Using Quantum ESPRESSO 7.5, we computed the maximum atomic spin moments of 9 crystals of space group P3m1 at the r2SCAN level. The results are listed in the table. All calculations were performed on structures that had previously been relaxed with PBE. The mean atomic mass listed in the table is not a calculated quantity but follows directly from the chemical formula.

| crystal | mean atomic mass (u) | max. spin moment of an atom (μB) |
|---|---|---|
| CdNiS2 | 58.81 | 1.21 |
| Ta2NbCo8Mo | 85.19 | 1.91 |
| Co10NiCu | 59.30 | 1.98 |
| Co10NiIr | 70.02 | 2.03 |
| CrFeCN | 33.46 | 2.05 |
| MnCoNi | 57.52 | 3.52 |
| MnCoPt | 102.98 | 3.83 |
| MnCoPd | 73.43 | 3.90 |
| MnCd2NiS4 | 58.34 | 4.26 |

Within this set, the mean atomic mass and the maximum atomic spin moment show no clear relation to each other. Although the mean atomic mass is almost identical for Co10NiCu (59.30 u) and MnCd2NiS4 (58.34 u), the maximum atomic spin moment differs markedly, at 1.98 μB and 4.26 μB, respectively.